# Computed shear modulus and mean nearest-neighbour distance in crystals of space group P3m1

The table below lists the shear modulus and mean nearest-neighbour distance of 15 crystals of space group P3m1, which I calculated with PBEsol in GPAW. The mean atomic mass was not a result of the calculations but followed from the formula.

```
crystal	mean atomic mass (u)	shear modulus (GPa)	mean nearest-neighbour distance (Å)
Cd2TeSe	107.8	15	2.675
Cd2HgTeS2	102.9	15	2.575
CaPb2SbP	121.4	17	2.887
MgCd2SeS2	65.4	17	2.503
Cd2HgS3	86.9	17	2.527
ZnHgTeSe	118.1	18	2.543
AlIn3Sb4	107.3	22	2.755
ZnPbAsP	94.6	22	2.482
BaSrZnAs2	88.0	22	2.861
CaCd2SbP	83.5	26	2.775
AlInSbAs	84.6	26	2.558
Zn3CdS4	54.6	28	2.341
Al3AsPN	33.5	38	2.153
ScIn2N3	52.8	48	2.119
TiAl2Pt	74.2	53	2.683
```

The shear modulus and the mean atomic mass tended to move in opposite directions: where the shear modulus was higher, the mean atomic mass was mostly lower. One exception was AlIn3Sb4: its shear modulus was higher than that of MgCd2SeS2 (22 GPa against 17 GPa), yet its mean atomic mass was higher (107.3 u against 65.4 u). Taking only the 4 crystals that contain aluminium, I got a mean shear modulus of 35 GPa. The others gave a mean of 22 GPa.